Crystals that contain cadmium: minimum direct gap, bulk modulus and effective electron mass

Below are minimum direct gap, bulk modulus and effective electron mass of 6 crystals that contain cadmium, all computed with rev-vdW-DF2 in VASP 6.6.1.

| crystal | minimum direct gap (eV) | bulk modulus (GPa) | electron mass (mₑ) |
|---|---|---|---|
| CdPbCl4 (P2/m) | 3.53 | 19.6 | 0.7 |
| CdPbBr4 (P2/m) | 2.90 | 17.3 | 0.7 |
| Mg2CdSnO4 (Pm) | 1.00 | 99.6 | 0.6 |
| CdH2O2 (P-3m1) | 1.98 | 48.2 | 0.3 |
| Cd3H4O5 (P-3m1) | 0.86 | 51.7 | 0.2 |
| MgCdO2 (P4/nmm) | 1.43 | 141.5 | 0.2 |

Crystals with a higher bulk modulus mostly have a smaller effective electron mass. Mg2CdSnO4 and CdH2O2 break the pattern. The bulk modulus of Mg2CdSnO4 is higher (99.6 GPa against 48.2 GPa), but its effective electron mass is larger (0.6 mₑ against 0.3 mₑ).